**Calculated formation energy, density and volume per atom of crystals of space group P-43m**

Calculations with rVV10 in VASP give the formation energy, density and volume per atom of the 9 crystals of space group P-43m listed here. The mean atomic mass follows from the formula alone and does not come from the calculations.

```
crystal    mean atomic mass (u)  formation energy (eV/atom)  density (g/cm³)  volume per atom (Å³)
Mg3Sb2P4                   48.9                      -0.110             3.08                 26.41
ScAl3N4                    22.7                      -1.489             3.22                 11.71
TiAl3N4                    23.1                      -1.333             3.40                 11.28
YAl3N4                     28.2                      -1.340             3.74                 12.53
Mg3Sb2As4                  68.5                      -0.113             3.87                 29.35
GaAl3N4                    25.8                      -1.267             3.88                 11.05
In4P3N                     70.8                      -0.060             4.93                 23.82
In4As3N                    87.3                      -0.018             5.54                 26.14
In4Sb3N                   104.8                       0.126             5.65                 30.81
```

There is a tendency for a higher mean atomic mass to go with a larger volume per atom. GaAl3N4 and ScAl3N4 go against this tendency. The mean atomic mass of GaAl3N4 is higher (25.8 u against 22.7 u), while its volume per atom is smaller: 11.05 Å³ against 11.71 Å³. The 4 crystals that contain aluminium have a mean volume per atom of 11.64 Å³, compared with 27.31 Å³ for the others.